Below are 13 point defects in crystals that contain nickel with their maximum atomic spin moment and distance to the site's neighbours. The values come from calculations with PBEsol, run in VASP.

| crystal | crystal structure | defect | max. spin moment of an atom (μB) | mean distance to neighbours (Å) |
|---|---|---|---|---|
| Mn6Ni16Ge7 | Fm-3m | Pb-doped, cell of 29 atoms | 3.6 | 2.446 |
| FeNiI4 | – | 6.25% Te, sheet | 3.2 | 2.542 |
| FeNiPdPt | Pmmm | 25% Co | 3.1 | 2.579 |
| Fe3Ni5Pt4 | Pmmm | 25% Zn | 3.0 | 2.577 |
| FeNi3 | Cmmm | 16.7% Cu | 2.7 | 2.474 |
| YNi5 | P6/mmm | 6.67% Fe | 2.6 | 2.404 |
| FeCo3Ni3Ge | P4mm | Mn-doped, cell of 32 atoms | 2.5 | 2.462 |
| CoNi3B2 | Fmm2 | 16.7% Fe | 1.6 | 2.441 |
| CrNiO4 | Cmcm | 16.7% Nb | 1.4 | 1.845 |
| Al5Co2NiCu2 | P4mm | 10% Si | 0.4 | 2.635 |
| Ni | fcc | 6.25% W | 0.4 | 2.482 |
| LaNi5 | P6/mmm | 6.67% Zn | 0.2 | 2.454 |
| AlNi | R-3m | 6.25% Co | 0.1 | 2.585 |

Sorting these crystals by distance to the site's neighbours gives no clear order in maximum atomic spin moment. At 2.635 Å, the distance to the site's neighbours of Al5Co2NiCu2 with 10% Si is the largest here. The distance to the site's neighbours of CrNiO4 with 16.7% Nb, 1.845 Å, is the smallest. Compare Mn-doped FeCo3Ni3Ge and Ni with 6.25% W. Their distance to the site's neighbours is almost equal (2.462 Å and 2.482 Å), but their maximum atomic spin moment is not (2.5 μB and 0.4 μB).